## Change in volume per atom, maximum gap near the Fermi level and distance to the site's neighbours of fluorine-doped crystals

Listed below are the change in volume per atom, maximum gap near the Fermi level and distance to the site's neighbours of 8 fluorine-doped crystals. All values were obtained from r2SCAN calculations in VASP.

```
crystal     crystal structure                     defect  change in volume (%)  max. gap near the Fermi level (eV)  mean distance to neighbours (Å)
Na2PHO4                  P2_1  F-doped, cell of 32 atoms                  5.51                               5.065                            1.666
Mg3In2SiO8                 Cm  F-doped, cell of 28 atoms                  4.32                               2.035                            1.917
LiO                  P6_3/mmc  F-doped, cell of 32 atoms                  1.08                               1.957                            2.007
MgSiO3                    R3c  F-doped, cell of 40 atoms                  3.85                               3.774                            2.052
InCu7O4                  C2/m  F-doped, cell of 24 atoms                 -1.60                               0.262                            2.067
GeO2                   rutile  F-doped, cell of 24 atoms                  3.85                               1.750                            2.074
ZrO2                 P4_2/nmc  F-doped, cell of 24 atoms                  0.46                               4.485                            2.166
YClO                   P4/nmm  F-doped, cell of 24 atoms                 -0.59                               5.095                            2.382
```

F-doped YClO has the largest distance to the site's neighbours of all entries, 2.382 Å, while F-doped Na2PHO4 has the smallest distance to the site's neighbours, 1.666 Å. In general, the change in volume per atom is smaller where the distance to the site's neighbours is larger. Although the distance to the site's neighbours of F-doped ZrO2 (2.166 Å) is larger than that of F-doped InCu7O4 (2.067 Å), the change in volume per atom of F-doped ZrO2 (0.46 %) is larger than that of F-doped InCu7O4 (-1.60 %). The distance to the site's neighbours is almost equal for F-doped InCu7O4 and F-doped GeO2, at 2.067 Å and 2.074 Å. The change in volume per atom, in contrast, is -1.60 % for F-doped InCu7O4 and 3.85 % for F-doped GeO2.